For 11 crystals of two elements, the density of states near the Fermi level, maximum zone-centre phonon frequency without LO shift, formation energy and minimum optical phonon frequency given below were calculated with PBE using CP2K.

<table>
<tr><th>crystal</th><th>structure</th><th>DOS within 0.2 eV of the Fermi level (states/eV per atom)</th><th>max. phonon at Γ, no LO shift (cm⁻¹)</th><th>formation energy (eV/atom)</th><th>min. optical phonon at Γ (cm⁻¹)</th></tr>
<tr><td>Li2Zn</td><td>P6/mmm</td><td>0.445</td><td>382</td><td>-0.130</td><td>-70.99</td></tr>
<tr><td>Ge7Pb</td><td>Pmm2</td><td>0.089</td><td>261</td><td>0.088</td><td>40.00</td></tr>
<tr><td>PtRu5</td><td>P-6m2</td><td>0.954</td><td>258</td><td>0.006</td><td>70.18</td></tr>
<tr><td>NbW3</td><td>Cu3Au type</td><td>1.462</td><td>222</td><td>0.508</td><td>96.73</td></tr>
<tr><td>ReGe2</td><td>I4/mmm</td><td>0.543</td><td>253</td><td>0.255</td><td>142.21</td></tr>
<tr><td>W2Mo</td><td>I4/mmm</td><td>0.527</td><td>243</td><td>0.001</td><td>145.10</td></tr>
<tr><td>HfAl</td><td>WC type</td><td>1.091</td><td>292</td><td>-0.201</td><td>150.15</td></tr>
<tr><td>ScAl2</td><td>cubic Laves</td><td>0.603</td><td>458</td><td>-0.502</td><td>158.67</td></tr>
<tr><td>NbB</td><td>Cmcm</td><td>0.240</td><td>593</td><td>-0.822</td><td>220.00</td></tr>
<tr><td>RuSi</td><td>WC type</td><td>0.613</td><td>382</td><td>-0.459</td><td>270.91</td></tr>
<tr><td>CoSi2</td><td>fluorite</td><td>0.353</td><td>331</td><td>-0.379</td><td>324.17</td></tr>
</table>

Of all entries, NbW3 has the highest formation energy (0.508 eV/atom) and NbB has the lowest (-0.822 eV/atom). Comparing any two crystals, the one with the higher maximum zone-centre phonon frequency without LO shift usually has the lower formation energy. The tendency does not hold for Ge7Pb and W2Mo. Although Ge7Pb has the higher maximum zone-centre phonon frequency without LO shift, 261 cm⁻¹ compared with 243 cm⁻¹, its formation energy of 0.088 eV/atom is higher than the 0.001 eV/atom of W2Mo.

Some frequencies in this table are negative. A negative entry marks an imaginary frequency, so the structure is not stable as given.